Data set on crystals of space group R3, with formation energy, bulk modulus and transverse speed of sound

The values below were calculated, not measured. They cover formation energy, bulk modulus and transverse speed of sound for 19 crystals of space group R3 and were obtained with SevenNet-l3i5+D3(BJ) in SevenNet 0.13.0.

| crystal | formation energy (eV/atom) | bulk modulus (GPa) | transverse speed of sound (km/s) |
|---|---|---|---|
| ScAl3O6 | -3.192 | 219.2 | 5.4 |
| HfZn2SiO6 | -2.406 | 217.8 | 3.7 |
| Al5GaN6 | -1.389 | 200.0 | 5.5 |
| YAl3O6 | -3.164 | 189.2 | 4.7 |
| ScAl2InO6 | -2.823 | 179.8 | 4.3 |
| Y2Al3GaIn2O12 | -2.600 | 175.8 | 3.7 |
| Y2AlGa3In2O12 | -2.330 | 171.5 | 3.4 |
| AlIn3O6 | -1.970 | 171.1 | 3.3 |
| ScGa2InO6 | -2.243 | 167.1 | 3.4 |
| LaSc2AlO6 | -3.427 | 166.0 | 4.0 |
| HfZn2PbO6 | -1.883 | 153.3 | 2.6 |
| LaY2AlO6 | -3.401 | 148.9 | 3.4 |
| AlGaBi2O6 | -1.896 | 132.4 | 2.8 |
| La2YScO6 | -3.562 | 122.3 | 3.2 |
| Li4Ta3NbO12 | -2.694 | 122.2 | 3.1 |
| Sc3SbO6 | -2.967 | 121.2 | 3.4 |
| La3ScO6 | -3.488 | 113.0 | 2.7 |
| Y3SbO6 | -2.964 | 97.8 | 2.7 |
| LiTaNbAgO6 | -2.209 | 85.1 | 1.9 |

In formation energy, the table spanned -3.562 eV/atom (La2YScO6) to -1.389 eV/atom (Al5GaN6). Sorting by bulk modulus gave no clear order in formation energy. Averaged over the 4 crystals that contain lanthanum, the formation energy was -3.470 eV/atom. For the rest it was -2.449 eV/atom.